Computed estimated Vickers hardness, longitudinal speed of sound and effective hole mass of crystals that contain boron

This table covers 6 crystals that contain boron. The columns give estimated Vickers hardness, longitudinal speed of sound and effective hole mass, calculated with LDA using Quantum ESPRESSO 7.5.

| crystal | estimated Vickers hardness (GPa) | longitudinal speed of sound (km/s) | hole mass (mₑ) |
|---|---|---|---|
| BSb (zinc blende) | 13.62 | 6.1 | 0.21 |
| B6Sb5P (P3m1) | 14.34 | 6.4 | 0.22 |
| BAs (zinc blende) | 20.01 | 7.8 | 0.23 |
| Ga2BP3 (P3m1) | 10.33 | 7.0 | 0.24 |
| B2PN (P-4m2) | 33.62 | 12.8 | 0.25 |
| BP (zinc blende) | 25.42 | 11.4 | 0.28 |

As a tendency, a higher longitudinal speed of sound goes with a larger effective hole mass. One exception involves BAs and Ga2BP3. Of the two, BAs has the higher longitudinal speed of sound, 7.8 km/s to 7.0 km/s. Its effective hole mass, at 0.23 mₑ, is smaller than the 0.24 mₑ of Ga2BP3.

Of all entries, B2PN has the highest longitudinal speed of sound (12.8 km/s). BSb has the lowest (6.1 km/s). In the series BP 11.4 km/s, BAs 7.8 km/s, BSb 6.1 km/s, one element moves down a group. The longitudinal speed of sound falls at each step.